We calculate the band gap, minimum optical phonon frequency, maximum zone-centre phonon frequency without LO shift and density of 9 crystals of space group P6_3/mmc with optB88-vdW, using CP2K, and collect the results below.

| crystal | band gap (eV) | min. optical phonon at Γ (cm⁻¹) | max. phonon at Γ, no LO shift (cm⁻¹) | density (g/cm³) |
|---|---|---|---|---|
| BN | 3.6 | 28 | 1352.76 | 2.3 |
| LiH | 2.4 | 347 | 1005.07 | 0.7 |
| Li3Sb | 0.6 | 55 | 419.70 | 3.0 |
| TaS2 | 0.0 | 24 | 399.93 | 6.9 |
| LiTaTe2 | 0.6 | 33 | 348.55 | 7.9 |
| MoTe2 | 0.8 | 18 | 273.51 | 7.1 |
| InSe | 0.2 | 18 | 215.36 | 5.2 |
| ReTe2 | 0.0 | 15 | 213.53 | 8.8 |
| BaAgBi | 0.0 | 15 | 118.96 | 7.3 |

A higher maximum zone-centre phonon frequency without LO shift usually goes with a larger band gap in this set. Compare TaS2 and MoTe2. The maximum zone-centre phonon frequency without LO shift of TaS2 is higher, 399.93 cm⁻¹ against 273.51 cm⁻¹, yet its band gap of 0.0 eV is smaller than the 0.8 eV of MoTe2.